Summary of net spin moment per atom, density of states near the Fermi level, work function and mean nearest-neighbour distance in films with (110) faces

The table lists net spin moment per atom, density of states near the Fermi level, work function and mean nearest-neighbour distance for 8 films with (110) faces, calculated with WC in SIESTA.

```
crystal,film,net moment per atom (μB),DOS within 0.2 eV of the Fermi level (states/eV per atom),work function (eV),mean nearest-neighbour distance (Å)
FePt2Ru(110),"8 Å, Ru at the surface",0.87,1.5,5.14,2.6048
FeNi(110),"10 Å, Fe at the surface",1.69,0.8,4.43,2.4493
MnFePt2(110),"8 Å, Mn at the surface",1.95,0.8,4.60,2.6541
MnNi2(110),"8 Å, Ni at the surface",1.54,1.1,4.17,2.3901
AlFe2Ni3(110),"10 Å, Al at the surface",1.04,0.7,4.47,2.4639
FePdRh2(110),"8 Å, Fe at the surface",1.11,1.3,4.51,2.5806
Fe2Ni3Ru(110),"10 Å, Ru at the surface",1.36,1.1,4.78,2.4515
MnFe2Ni3(110),"10 Å, Mn at the surface",1.84,0.8,4.13,2.4499
```

The mean nearest-neighbour distance spans from 2.3901 Å for MnNi2(110) to 2.6541 Å for MnFePt2(110). A larger mean nearest-neighbour distance mostly goes with a larger work function. One case against the tendency is FePdRh2(110) versus Fe2Ni3Ru(110): mean nearest-neighbour distance 2.5806 Å against 2.4515 Å, but work function 4.51 eV against 4.78 eV, so the work function of FePdRh2(110) is smaller.